# Computed volume per atom, maximum zone-centre phonon frequency without LO shift and lattice parameter c: crystals of the WC type

The table lists the volume per atom, maximum zone-centre phonon frequency without LO shift and lattice parameter c of 8 crystals of the WC type, as calculated with LDA in VASP.

| crystal | volume per atom (Å³) | max. phonon at Γ, no LO shift (cm⁻¹) | c (Å) |
|---|---|---|---|
| ZrHf | 21.3 | 141.99 | 5.028 |
| MgZn | 17.1 | 269.08 | 4.376 |
| HfS | 16.3 | 330.04 | 3.380 |
| CoAg | 13.3 | 244.73 | 4.392 |
| AlCu | 12.9 | 321.94 | 3.989 |
| CuIr | 12.8 | 256.30 | 4.236 |
| NbN | 10.5 | 560.99 | 2.841 |
| WN | 10.0 | 496.32 | 2.866 |

Crystals with a larger volume per atom tend to have a larger lattice parameter c as well. An exception is found for HfS and CuIr: the volume per atom of HfS is larger (16.3 Å³ against 12.8 Å³), yet its lattice parameter c is smaller (3.380 Å against 4.236 Å). For ZrHf, a volume per atom of 21.3 Å³ is calculated, which is the largest in the table. The smallest volume per atom is that of WN, 10.0 Å³.